### Crystals that contain lutetium: formation energy, mean nearest-neighbour distance, bulk modulus and elastic constant C44

The table below lists the formation energy, mean nearest-neighbour distance, bulk modulus and elastic constant C44 of 11 crystals that contain lutetium. All values were calculated with MACE-MPA-0 in MACE.

\begin{tabular}{lrrrr}
\hline
crystal & formation energy (eV/atom) & mean nearest-neighbour distance (Å) & bulk modulus (GPa) & C44 (GPa) \\
\hline
Lu2In3Co (P6\_3/mmc) & -0.230 & 2.90 & 76.52 & 43.5 \\
Lu3Sb2S (P-3m1) & -1.263 & 2.90 & 70.55 & 59.2 \\
Lu2Se2S (P-6m2) & -1.673 & 2.73 & 60.51 & 11.4 \\
Lu2ZnS4 (spinel) & -1.696 & 2.48 & 69.03 & 35.3 \\
CsLuTi2O6 (P4/mmm) & -2.952 & 2.10 & 178.51 & 20.0 \\
LuScO3 (R3m) & -3.714 & 2.10 & 153.21 & 69.6 \\
Lu2ScAlO6 (P4/mmm) & -3.137 & 2.03 & 182.58 & 85.7 \\
LuScAl2O6 (P4/mmm) & -3.156 & 1.97 & 208.59 & 116.9 \\
LuScAl2O6 (P3m1) & -3.275 & 1.91 & 80.27 & 23.7 \\
LuNbSiGeO8 (I-4m2) & -2.767 & 1.78 & 201.32 & 80.2 \\
LuNbSi2O8 (I-4m2) & -3.055 & 1.73 & 198.27 & 82.7 \\
\hline
\end{tabular}

Looking at the elastic constant C44, the two ends of the range are LuScAl2O6 (P4/mmm) with 116.9 GPa and Lu2Se2S with 11.4 GPa. On the whole, the elastic constant C44 tends to be higher where the bulk modulus is higher. CsLuTi2O6 departs from this tendency: its bulk modulus is higher than that of Lu3Sb2S (178.51 GPa against 70.55 GPa), yet its elastic constant C44 is lower (20.0 GPa against 59.2 GPa).